**Films with (100) faces: mean nearest-neighbour distance and surface energy**

The table below lists the mean nearest-neighbour distance and surface energy of 14 films with (100) faces, all calculated with PET-MAD-S 1.6+D3(BJ) in UPET.

```
crystal          crystal structure    film  mean nearest-neighbour distance (Å)  surface energy (J/m²)
Al2O3(100)                    C2/m  17.3 Å                               1.7812                    1.0
LaVO4(100)                I4_1/amd   3.8 Å                               1.8227                    0.7
NbAlO4(100)                   C2/m  17.5 Å                               1.8560                    1.8
GeO2(100)                   rutile  17.7 Å                               1.8583                    1.4
MgZn3Hg2O6(100)                 C2  10.1 Å                               1.9502                    0.9
HfO2(100)                 P4_2/nmc  19.7 Å                               2.0422                    1.7
ScInN2(100)                   C2/m   4.8 Å                               2.1027                    2.7
Sc5AlN6(100)                  C2/m  13.4 Å                               2.1503                    1.7
YSc4N5(100)                   I4/m  14.4 Å                               2.1582                    2.1
GaCu2BSe4(100)                 I-4  10.8 Å                               2.1611                    1.1
ScVSi2(100)                 Pmn2_1   3.6 Å                               2.4576                    2.1
TeSe(100)                       C2  16.5 Å                               2.5315                    0.5
Al4RuOs(100)                  C2/m  12.5 Å                               2.5753                    2.1
BaAl2Te4(100)                 I422  16.9 Å                               2.7581                    0.3
```

BaAl2Te4(100) has the largest mean nearest-neighbour distance in the table (2.7581 Å), and Al2O3(100) has the smallest mean nearest-neighbour distance (1.7812 Å). I don't see any clear relation between the mean nearest-neighbour distance and the surface energy in this table. With 2.1582 Å and 2.1611 Å, YSc4N5(100) and GaCu2BSe4(100) are almost level in mean nearest-neighbour distance. Their surface energy is another matter: 2.1 J/m² against 1.1 J/m².